# Table of films with (11-20) faces with electron affinity, minimum direct gap and ionisation energy

The following table holds electron affinity, minimum direct gap and ionisation energy of 10 films with (11-20) faces, as computed with HSE06 in VASP. The structures come from an earlier relaxation with PBEsol, a different method from the one used here.

\begin{tabular}{lrrrrr}
\hline
crystal & crystal structure & film & electron affinity (eV) & minimum direct gap (eV) & ionisation energy (eV) \\
\hline
BaHfN2(11-20) & R3m & 7.3 Å & 2.09 & 1.4 & 3.437 \\
PbS(11-20) & NiAs type & 12.2 Å & 3.48 & 1.3 & 4.641 \\
Ge(11-20) & P6\_3/mmc & 10.0 Å, H-capped & 3.15 & 1.9 & 4.864 \\
ScAlN2(11-20) & P3m1 & 10.0 Å & 1.74 & 3.3 & 4.941 \\
Si3Ge(11-20) & R3m & 7.8 Å, H-capped & 3.23 & 1.9 & 5.099 \\
GaInAs2(11-20) & R3m & 8.3 Å & 3.60 & 1.7 & 5.312 \\
Al3GaSb4(11-20) & R3m & 4.4 Å & 3.53 & 2.1 & 5.477 \\
MgGeN2(11-20) & P3m1 & 6.4 Å & 3.61 & 2.2 & 5.861 \\
Al2GaP3(11-20) & P3m1 & 7.7 Å & 4.10 & 2.3 & 6.131 \\
HgS(11-20) & wurtzite & 8.3 Å & 4.46 & 1.8 & 6.264 \\
\hline
\end{tabular}

Among these crystals, HgS(11-20) shows the largest electron affinity (4.46 eV), while ScAlN2(11-20) shows the smallest (1.74 eV). The ionisation energy and the electron affinity tend to rise together here: a higher ionisation energy usually comes with a larger electron affinity. Compare ScAlN2(11-20) with PbS(11-20): the ionisation energy of ScAlN2(11-20) is higher (4.941 eV against 4.641 eV), and still its electron affinity is smaller, at 1.74 eV against 3.48 eV. Ge(11-20) and ScAlN2(11-20) have nearly the same ionisation energy (4.864 eV and 4.941 eV), but their electron affinity differs clearly: 3.15 eV against 1.74 eV.